# Maximum atomic spin moment and change in volume per atom of iron-doped crystals

For each of 10 iron-doped crystals, the maximum atomic spin moment and change in volume per atom were calculated with HSE06, using the unnamed plane-wave code, and are entered in the table.

\begin{tabular}{lrrrr}
\hline
crystal & crystal structure & defect & max. spin moment of an atom (μB) & change in volume (\%) \\
\hline
Ga7SbAs3P3 & Imm2 & Fe-doped, cell of 28 atoms & 3.820 & 0.1 \\
SrSnO3 & Imma & Fe-doped, cell of 30 atoms & 3.556 & -2.0 \\
BaRuO3 & P6\_3/mmc & Fe-doped, cell of 30 atoms & 4.024 & 1.8 \\
Cu2ZnSnS4 & I-4 & Fe-doped, cell of 32 atoms & 3.527 & 0.1 \\
GeO2 & P3\_121 & Fe-doped, cell of 27 atoms & 3.230 & 1.6 \\
Ge3N4 & P6\_3/m & Fe-doped, cell of 42 atoms & 3.313 & 0.3 \\
CdSiP2 & I-42d & Fe-doped, cell of 40 atoms & 3.507 & -0.9 \\
BN & wurtzite & Fe-doped, cell of 72 atoms & 3.622 & 2.5 \\
HfO2 & P4\_2/nmc & Fe-doped, cell of 48 atoms & 3.384 & 1.1 \\
In2O3 & R-3c & Fe-doped, cell of 40 atoms & 4.169 & -1.3 \\
\hline
\end{tabular}

Plotted against the maximum atomic spin moment, the change in volume per atom would show no clear pattern for these entries. Range of maximum atomic spin moment: from 3.230 μB for Fe-doped GeO2 up to 4.169 μB for Fe-doped In2O3.